## Table of change in volume per atom and distance to the site's neighbours for cadmium-doped crystals

The table lists the change in volume per atom and distance to the site's neighbours of 13 cadmium-doped crystals, calculated with rVV10 in the unnamed plane-wave code.

| crystal | crystal structure | defect | change in volume (%) | mean distance to neighbours (Å) |
|---|---|---|---|---|
| WS2 | P6_3/mmc | Cd-doped, cell of 24 atoms | 3.23 | 2.5964 |
| MoTe2 | P6_3/mmc | Cd-doped, cell of 24 atoms | 3.15 | 2.9956 |
| MoO3 | P2_1/m | Cd-doped, cell of 32 atoms | 1.76 | 2.2046 |
| TiSe2 | CdI2 type | Cd-doped, cell of 27 atoms | 1.72 | 2.7772 |
| SiTe2 | CdI2 type | Cd-doped, cell of 27 atoms | 1.20 | 2.9352 |
| GaS | R-3m | Cd-doped, cell of 28 atoms | 0.86 | 2.5685 |
| AlGe2SbTe5 | P3m1 | Cd-doped, cell of 36 atoms | 0.56 | 3.0605 |
| GeSe | Pnma | Cd-doped, cell of 32 atoms | 0.27 | 2.6996 |
| InSe | P-6m2 | Cd-doped, cell of 32 atoms | −0.58 | 2.7143 |
| SrBi2O4 | C2/m | Cd-doped, cell of 28 atoms | −1.09 | 2.2389 |
| GeBi2Te4 | R-3m | Cd-doped, cell of 28 atoms | −1.41 | 3.1531 |
| HgCN2 | P2_1/c | Cd-doped, cell of 32 atoms | −1.97 | 2.2473 |
| SnS2 | CdI2 type | Cd-doped, cell of 27 atoms | −2.48 | 2.6957 |

For the change in volume per atom, the extremes are Cd-doped WS2 at 3.23 % and Cd-doped SnS2 at −2.48 %. In this table, no clear link between the distance to the site's neighbours and the change in volume per atom can be seen. Take Cd-doped WS2 (distance to the site's neighbours 2.5964 Å, change in volume per atom 3.23 %) and Cd-doped GaS (distance to the site's neighbours 2.5685 Å, change in volume per atom 0.86 %): nearly the same distance to the site's neighbours, but clearly different change in volume per atom.